The table lists the density, minimum direct gap and volume per atom of 8 crystals of space group R-3m that contain oxygen, calculated with WC in SIESTA.

\begin{tabular}{lrrr}
\hline
crystal & density (g/cm³) & minimum direct gap (eV) & volume per atom (Å³) \\
\hline
CuRhO2 & 7.1 & 0.951 & 11.6 \\
KBiO2 & 6.7 & 1.594 & 17.4 \\
Sr3V2O8 & 4.5 & 3.747 & 13.9 \\
NaBiO2 & 7.2 & 1.442 & 15.3 \\
AlAgO2 & 6.2 & 2.889 & 11.1 \\
RbBiO2 & 7.3 & 1.482 & 18.5 \\
LiBiO2 & 7.6 & 1.292 & 13.5 \\
RhAgO2 & 8.0 & 0.612 & 12.7 \\
\hline
\end{tabular}

In this set, the minimum direct gap is no guide to the volume per atom. For RbBiO2 the volume per atom is 18.5 Å³, the largest volume per atom listed. For AlAgO2 it is 11.1 Å³, the smallest volume per atom listed. Down the group, in the series LiBiO2 13.5 Å³, NaBiO2 15.3 Å³, KBiO2 17.4 Å³, RbBiO2 18.5 Å³, the volume per atom increases step by step. The 4 crystals that contain bismuth have a mean volume per atom of 16.2 Å³, the others one of 12.3 Å³.